## Band gaps across crystals that contain scandium

The table below collects the band gaps for 8 crystals that contain scandium, computed with r2SCAN in VASP 6.6.1. These calculations start from structures relaxed earlier with another method, namely PBE. Unlike the other columns, the mean atomic mass follows from the formula alone.

| crystal | mean atomic mass (u) | band gap (eV) |
|---|---|---|
| ScGaN2 (R3m) | 35.67 | 2.4 |
| ScIn3Fe2S8 (R-3m) | 54.11 | 0.0 |
| Y2ScInN4 (Cm) | 49.20 | 1.4 |
| ScMnBi2O6 (R3) | 61.38 | 0.0 |
| Sc5In2N7 (R-3m) | 39.46 | 1.2 |
| ScGaSb2Te5Se (Pm) | 107.52 | 0.8 |
| Sc2GeSnO6 (R3) | 37.72 | 2.5 |
| ScMn5Sn2C2 (I4/mmm) | 58.11 | 0.0 |

The 3 crystals that contain nitrogen have a mean band gap of 1.7 eV, and the rest a mean of 0.7 eV. There's a trend here: go to a larger band gap and the mean atomic mass tends to be lower. Take ScGaSb2Te5Se and ScIn3Fe2S8, though. The band gap of ScGaSb2Te5Se is larger, 0.8 eV to 0.0 eV, but its mean atomic mass, at 107.52 u, is higher than the 54.11 u of ScIn3Fe2S8.